# Results for crystals that contain nitrogen: static permittivity and longitudinal speed of sound

This table gives calculated values of the static permittivity and longitudinal speed of sound for 18 crystals that contain nitrogen. The calculations used PBEsol and were carried out in VASP 6.6.1.

```
crystal       structure  static relative permittivity  longitudinal speed of sound (km/s)
BN          zinc blende                          6.89                              16.069
AlBN2               R3m                         10.06                              11.513
AlGaB2N4          P-42m                         10.36                              10.714
AlGaB2N4           Amm2                         10.41                              10.709
CaBe2N2           P-3m1                         14.47                              10.654
ZrSi5N8           F-43m                         15.64                              10.096
AlGaB2N4            R3m                         10.35                              10.004
Ge2SiN4          spinel                         15.65                               9.495
ScAl3N4           P-43m                          9.95                               9.361
Si2N2O             Imm2                          6.25                               9.147
Mg2SiGeN4            Pc                          8.89                               8.775
ScAlN2              R3m                         11.17                               8.471
ScAl2GaN4         P-42m                         10.43                               8.393
Al2Ga3InN6        P-4m2                         10.52                               7.523
SiGeN2O            P2_1                          6.84                               7.235
Mg4HfN4           P-43m                         10.66                               7.088
As3N5              Imm2                         14.49                               5.648
Ca2BrN             R-3m                         13.64                               5.578
```

The values given here reveal no systematic dependence of the longitudinal speed of sound on the static permittivity. Of all the entries, Ge2SiN4 shows the highest static permittivity (15.65), while Si2N2O shows the lowest static permittivity (6.25). Although the static permittivity of BN (6.89) is close to that of SiGeN2O (6.84), the two crystals differ markedly in longitudinal speed of sound: 16.069 km/s against 7.235 km/s.